## Crystals of space group Cmmm that contain silver: density, volume per atom and density of states near the Fermi level from calculations

For 10 crystals of space group Cmmm that contain silver we calculated the density, volume per atom and density of states near the Fermi level with PBEsol in GPAW 26.7.0, and the table collects the results. We didn't compute the mean atomic mass. It is set by the formula of each crystal.

```
crystal     density (g/cm³)  volume per atom (Å³)  mean atomic mass (u)  DOS within 0.2 eV of the Fermi level (states/eV per atom)
Al7Ag                   3.8                 16.33                 37.09                                                        0.3
Al4CuAg                 4.4                 17.40                 46.56                                                        0.3
AlAg                    6.8                 16.55                 67.43                                                        0.3
Al3Ag5                  8.0                 16.02                 77.54                                                        0.2
GaAg                    8.7                 16.87                 88.80                                                        0.3
InAg                    9.1                 20.23                111.34                                                        0.3
Fe2CoAg                 9.1                 12.64                 69.62                                                        0.6
Al4NiAgIr2             10.1                 13.60                 82.37                                                        0.3
AgW                    15.1                 16.07                145.86                                                        0.7
AgW3                   17.2                 15.90                164.85                                                        0.6
```

If you scan the density column, the top value belongs to AgW3 with 17.2 g/cm³ and the bottom value to Al7Ag with 3.8 g/cm³. Roughly speaking, the crystals that have the higher density are also the ones with the higher mean atomic mass, though there are exceptions. One pair that breaks the pattern is Fe2CoAg and GaAg. The density of Fe2CoAg is 9.1 g/cm³ and that of GaAg is 8.7 g/cm³, yet the mean atomic mass of Fe2CoAg, 69.62 u, is lower than the 88.80 u of GaAg. Compare the volumes per atom: 16.87 Å³ for GaAg and 12.64 Å³ for Fe2CoAg. The extra room in GaAg more than makes up for its heavier atoms, and because density is mean atomic mass over volume per atom, that explains why GaAg is less dense. Here is a nice series: AlAg 6.8 g/cm³, GaAg 8.7 g/cm³, InAg 9.1 g/cm³. One element moves down its group, and the density grows with each step.